## Calculated work function, surface energy and density of states near the Fermi level for films with (001) faces

Here we look at 12 films with (001) faces. For each one the table gives work function, surface energy and density of states near the Fermi level, calculated with PBEsol using SIESTA 5.4.2.

```
crystal        crystal structure    film  work function (eV)  surface energy (J/m²)  DOS within 0.2 eV of the Fermi level (states/eV per atom)
Cu2Rh(001)                I4/mmm  21.8 Å                 4.4                    2.2                                                      1.073
In5Ag2(001)                 C2/m  14.2 Å                 3.8                    0.6                                                      0.436
Ni2Cu2Ru(001)               C2/m   4.1 Å                 4.2                    2.5                                                      1.062
ZrTi4N5(001)                I4/m   8.6 Å                 2.6                    1.6                                                      0.461
ZrN(001)               rock salt  20.5 Å                 2.1                    1.7                                                      0.336
W2C(001)                    Pbcn   7.8 Å                 3.5                    3.9                                                      0.614
SbTe2I(001)                 Pmma  17.0 Å                 5.0                    0.2                                                      0.248
RuO2(001)                 rutile   9.4 Å                 4.2                    2.1                                                      0.430
YSb(001)               rock salt  18.4 Å                 4.0                    0.7                                                      0.130
Ti4VCN4(001)                Immm   7.4 Å                 3.1                    3.2                                                      0.571
ZrAgGe(001)               I4/mmm  14.3 Å                 3.3                    1.7                                                      0.468
Co2P(001)                   Pnma  13.1 Å                 4.8                    2.5                                                      1.205
```

For most crystals here, the surface energy and the density of states near the Fermi level change in the same direction. A higher surface energy usually comes with a higher density of states near the Fermi level. Ti4VCN4(001) and Cu2Rh(001) go against this tendency. Ti4VCN4(001) has the higher surface energy of the two (3.2 J/m² and 2.2 J/m²), but its density of states near the Fermi level of 0.571 states/eV per atom is lower than that of Cu2Rh(001), which is 1.073 states/eV per atom.